The 10 point defects in crystals that contain niobium in the table are listed with their defect formation energy and density of states near the Fermi level. These were obtained from calculations with PBEsol in Quantum ESPRESSO.

```
crystal    crystal structure                                                                        defect  defect formation energy (eV)  DOS within 0.4 eV of the Fermi level (states/eV per atom)
NbSiC2                  P3m1                                    Si vacancy (site 2 of 2), cell of 31 atoms                         6.086                                                       0.33
TaNbVC3                 C2/m                                                  Ta vacancy, cell of 23 atoms                         5.121                                                       0.36
ZrNbCN                P4/mmm         Zr vacancy, +3.6% biaxial strain in the (001) plane, cell of 31 atoms                         4.867                                                       0.36
TaNb2N3                P-6m2                                    N vacancy (next to 6 Nb), cell of 23 atoms                         4.856                                                       0.30
TaNbVN3                  P-6                                                  Nb vacancy, cell of 35 atoms                         4.576                                                       0.27
NbAlRu2              Heusler                                           Nb-on-Ru antisite, cell of 32 atoms                         2.249                                                       0.35
Nb3WC4                 Pm-3m                                            W-on-Nb antisite, cell of 32 atoms                         1.668                                                       0.41
NbMo3N4                P-6m2                                    Mo vacancy (site 2 of 2), cell of 31 atoms                         1.175                                                       0.36
NbMo                    Cmmm  Nb-on-Mo antisite, −1.5% biaxial strain in the (100) plane, cell of 32 atoms                        -0.005                                                       0.68
TiNbMoSi6                 P2                                           Ti-on-Nb antisite, cell of 36 atoms                        -0.151                                                       0.32
```

In this table, the defect formation energy and the density of states near the Fermi level show no clear relation. The highest density of states near the Fermi level belongs to the Nb-on-Mo antisite in NbMo (0.68 states/eV per atom), the lowest density of states near the Fermi level to the Nb vacancy in TaNbVN3 (0.27 states/eV per atom). The 3 crystals that contain molybdenum have a mean density of states near the Fermi level of 0.45 states/eV per atom. The others have a mean of 0.34 states/eV per atom. The defects considered carry no charge, and the reference for exchanged atoms is the pure elements.